Calculated elastic constant C13, elastic constant C12 and lattice parameter a of crystals of space group P6_3mc

The table below lists the elastic constant C13, elastic constant C12 and lattice parameter a of 6 crystals of space group P6_3mc, calculated at the r2SCAN+D3(BJ) level with GPAW.

```
crystal  C13 (GPa)  C12 (GPa)  a (Å)
NaHgP            7      43.84   4.35
Al2TeSe          8      22.91   3.91
Ga2TeSe          9      22.69   3.92
NaSnP           18      21.26   3.88
ZnHgSe2         42      45.33   4.14
ZnHgS2          51      51.80   3.95
```

There is a general tendency for the lattice parameter a to be larger where the elastic constant C12 is higher. Compare ZnHgS2 with NaHgP: elastic constant C12 51.80 GPa against 43.84 GPa, lattice parameter a 3.95 Å against 4.35 Å. Here the higher elastic constant C12 comes with a smaller lattice parameter a, contrary to the tendency. The largest lattice parameter a belongs to NaHgP (4.35 Å) and the smallest to NaSnP (3.88 Å).